This table holds the surface energy and mean nearest-neighbour distance of 17 films that contain strontium. The numbers come from PET-OMAD-S calculations run in UPET.

| crystal | crystal structure | film | surface energy (J/m²) | mean nearest-neighbour distance (Å) |
|---|---|---|---|---|
| SrB2C2(100) | I4/mcm | 10.8 Å | 2.3 | 1.7382 |
| SrHfO3(100) | I4/mcm | 11.6 Å | 1.3 | 2.1069 |
| Sr2ZrTiO6(100) | I4/m | 8.4 Å | 1.1 | 2.0403 |
| SrPd2Ge2(100) | I4/mmm | 6.6 Å | 0.9 | 2.6012 |
| SrCuSb(11-20) | P6_3/mmc | 8.9 Å | 0.8 | 2.7306 |
| SrGa2CdPd(110) | P4/nmm | 8.8 Å | 0.8 | 2.6776 |
| SrSi2(001) | P4_132 | 6.6 Å | 0.8 | 2.6336 |
| SrAl2Ga2(010) | Imm2 | 4.5 Å | 0.8 | 2.7295 |
| SrTe(110) | rock salt | 7.0 Å | 0.6 | 3.2547 |
| BaSrPI(11-20) | R3m | 6.9 Å | 0.6 | 3.0484 |
| SrMg2Bi2(11-20) | P-3m1 | 4.8 Å | 0.5 | 2.9564 |
| Sr2Si(110) | Pnma | 6.4 Å | 0.4 | 2.9606 |
| SrMg(110) | CsCl type | 14.8 Å | 0.4 | 3.5062 |
| Ba3SrBi2(100) | Immm | 8.0 Å | 0.3 | 3.5096 |
| Sr5Mg(10-10) | R32 | 6.0 Å | 0.3 | 3.5428 |
| SrCl2(010) | Pnnm | 6.6 Å | 0.2 | 2.7961 |
| CsSrBr3(100) | Pnma | 4.2 Å | 0.2 | 3.0314 |

As a rule, a higher surface energy comes with a smaller mean nearest-neighbour distance. There may be exceptions. Not all crystals follow it. SrTe(110) has a higher surface energy than SrCl2(010), 0.6 J/m² versus 0.2 J/m². Its mean nearest-neighbour distance, however, is larger: 3.2547 Å versus 2.7961 Å. Sr5Mg(10-10) has the largest mean nearest-neighbour distance in the table, with 3.5428 Å. SrB2C2(100) has the smallest mean nearest-neighbour distance, with 1.7382 Å.